**Calculated formation energy and volume per atom for crystals of space group R3m that contain carbon**

Below are the formation energy and volume per atom of 9 crystals of space group R3m that contain carbon. The calculations used PET-MAD-S 1.6 as implemented in UPET 0.3.1. Unlike the other columns, the mean atomic mass is fixed by the formula alone.

| crystal | mean atomic mass (u) | formation energy (eV/atom) | volume per atom (Å³) |
|---|---|---|---|
| HfTiCN | 63 | -1.5737 | 10.99 |
| HfNbCN | 74 | -1.2873 | 11.56 |
| HfTaCN | 96 | -1.2794 | 11.52 |
| HfVCN | 64 | -1.2167 | 10.41 |
| BaHfCCl | 91 | -1.0158 | 20.64 |
| Si5C3 | 22 | 0.1999 | 12.35 |
| Si4Ge5C | 49 | 0.2519 | 19.54 |
| Ge2SnPb3C2 | 114 | 0.9253 | 23.23 |
| SiPb2C | 114 | 1.0583 | 24.46 |

Compared pair by pair, the crystal whose volume per atom is larger usually has the higher formation energy too. HfNbCN and HfVCN go against this tendency. HfNbCN has the larger volume per atom (11.56 Å³ against 10.41 Å³), yet its formation energy is lower: -1.2873 eV/atom against -1.2167 eV/atom. The 5 crystals that contain hafnium have a mean formation energy of -1.2746 eV/atom, the others a mean of 0.6089 eV/atom. The formation energy ranges from -1.5737 eV/atom for HfTiCN to 1.0583 eV/atom for SiPb2C. The series HfVCN -1.2167 eV/atom, HfNbCN -1.2873 eV/atom, HfTaCN -1.2794 eV/atom changes only one element down a group. The formation energy rises at some steps and falls at others. Not all of these crystals are necessarily possible to make, and calculations of this kind cannot decide this. Some exist only on paper.